Each row of the table is one of 9 crystals that contain nitrogen, and the columns give the minimum direct gap and effective hole mass. These values were obtained by calculation with LDA in Quantum ESPRESSO 7.5. The structures used here were relaxed beforehand with r2SCAN, another method.

| crystal | minimum direct gap (eV) | hole mass (mₑ) |
|---|---|---|
| ScIn3N4 (P3m1) | 0.548 | 0.3 |
| AlGa4In3N8 (Pm) | 0.769 | 0.3 |
| InAlN2 (R3m) | 0.834 | 0.3 |
| MgWN2 (P6_3/mmc) | 1.684 | 0.4 |
| CuSeCN (P6_3mc) | 1.658 | 0.5 |
| YScGaN3 (P3m1) | 1.695 | 0.6 |
| Ba2H3NO6 (P-62m) | 2.691 | 1.4 |
| NaCNO (R3m) | 4.411 | 2.3 |
| Ca2H3NO6 (P-62m) | 3.362 | 3.2 |

- In this table, effective hole mass and minimum direct gap tend to move in the same direction, with a larger effective hole mass in most cases pairing with a larger minimum direct gap.
- CuSeCN and MgWN2 run against this tendency. CuSeCN has the larger effective hole mass of the two (0.5 mₑ and 0.4 mₑ), while its minimum direct gap is smaller (1.658 eV and 1.684 eV).
- Group the crystals by whether they contain oxygen. The 3 that do have a mean effective hole mass of 2.3 mₑ, the others one of 0.4 mₑ.